Lattice parameter a, density and minimum direct gap for a set of crystals with the fluorite structure

Calculated with TPSS in VASP, the lattice parameter a, density and minimum direct gap of 6 crystals with the fluorite structure are summarized in the following table.

<table>
<tr><th>crystal</th><th>a (Å)</th><th>density (g/cm³)</th><th>minimum direct gap (eV)</th></tr>
<tr><td>BaI2</td><td>8.33</td><td>4.50</td><td>3.86</td></tr>
<tr><td>BaCl2</td><td>7.35</td><td>3.48</td><td>6.00</td></tr>
<tr><td>ThO2</td><td>5.61</td><td>9.94</td><td>4.69</td></tr>
<tr><td>ZrO2</td><td>5.11</td><td>6.15</td><td>3.85</td></tr>
<tr><td>SnO2</td><td>5.10</td><td>7.57</td><td>1.57</td></tr>
<tr><td>HfO2</td><td>5.06</td><td>10.80</td><td>3.88</td></tr>
</table>

Of all entries, BaI2 has the largest lattice parameter a (8.33 Å) and HfO2 the smallest (5.06 Å). A higher density mostly goes together with a smaller lattice parameter a. One departure from this trend involves BaI2 and BaCl2: although the density of BaI2 is higher (4.50 g/cm³ versus 3.48 g/cm³), its lattice parameter a, 8.33 Å, is larger than that of BaCl2, 7.35 Å.